The table lists the volume per atom, band gap and lattice thermal conductivity at 300 K of 7 crystals that contain niobium, as calculated with PBEsol in the unnamed plane-wave code.

```
crystal          volume per atom (Å³)  band gap (eV)  lattice thermal conductivity at 300 K (W/(m K))
Nb2O5 (Pmmn)                    13.90          2.190                                             9.04
NbInO4 (C2/m)                   14.24          3.555                                             6.18
NbAlO4 (C2/m)                   11.75          3.571                                            15.94
NbGaO4 (C2/m)                   12.44          3.597                                             8.55
Sr2Nb2O7 (C2/m)                 17.55          4.021                                             2.95
Ca2Nb2O7 (C2/m)                 15.81          4.067                                             4.59
Ba2Nb2O7 (C2/m)                 19.99          4.348                                             1.75
```

Where the volume per atom is larger, the lattice thermal conductivity at 300 K is usually lower. Not all crystals follow this pattern. For Nb2O5, the volume per atom is 13.90 Å³ and thus larger than the 12.44 Å³ of NbGaO4, while the lattice thermal conductivity at 300 K of Nb2O5 (9.04 W/(m K)) is higher than that of NbGaO4 (8.55 W/(m K)). The lattice thermal conductivity at 300 K decreases steadily down the group in the series NbAlO4 15.94 W/(m K), NbGaO4 8.55 W/(m K), NbInO4 6.18 W/(m K), in which only one element is varied. The highest lattice thermal conductivity at 300 K in the table is found for NbAlO4 (15.94 W/(m K)), the lowest for Ba2Nb2O7 (1.75 W/(m K)). The band gaps from PBEsol are usually smaller than the measured values.